# On the elastic constant C33, Debye temperature and Poisson's ratio of crystals that contain cadmium

For 16 crystals that contain cadmium, the elastic constant C33, Debye temperature and Poisson's ratio were calculated with MACE-MPA-0 using MACE, and the results are given in the following table.

```
crystal             C33 (GPa)  elastic Debye temperature (K)  Poisson's ratio
Mg4CdTe5 (R3m)          56.10                            174           0.3466
ZnCd2Se3 (P3m1)         79.35                            188           0.3439
Mg3Cd2Te2Se3 (R3m)      68.44                            194           0.3423
ZnCdSe2 (I-42d)         57.65                            208           0.3297
LiCdAgSiS4 (I-4)        55.42                            261           0.3278
GaCd2Ni3 (P4/mmm)      137.96                            289           0.3430
Mg3Cd4O7 (R3m)         184.91                            300           0.3765
MnAlCdCu (P4mm)        130.25                            333           0.3085
MgCdO2 (P3m1)          175.90                            344           0.3522
ZnCd4O5 (I4/m)         186.98                            351           0.3393
ZnCdGeSnO6 (R3)         80.63                            379           0.2957
MnCdCoSi (P4mm)        180.03                            390           0.2674
CdSnO3 (R3c)           176.02                            433           0.3024
CdAl2O4 (R3m)          279.17                            449           0.3592
Ti2MnCdO6 (R3)         230.41                            490           0.3468
Mg6CdO7 (R-3m)         301.58                            710           0.2360
```

The elastic constant C33 ranged from 55.42 GPa for LiCdAgSiS4 to 301.58 GPa for Mg6CdO7. A higher elastic constant C33 was usually found in the crystals whose Debye temperature was higher.

Compared with Mg3Cd4O7, ZnCdGeSnO6 had a higher Debye temperature, 379 K against 300 K, and yet a lower elastic constant C33, 80.63 GPa against 184.91 GPa, contrary to the tendency. A mean elastic constant C33 of 201.95 GPa was found for the 8 crystals that contain oxygen, against 95.65 GPa for the rest.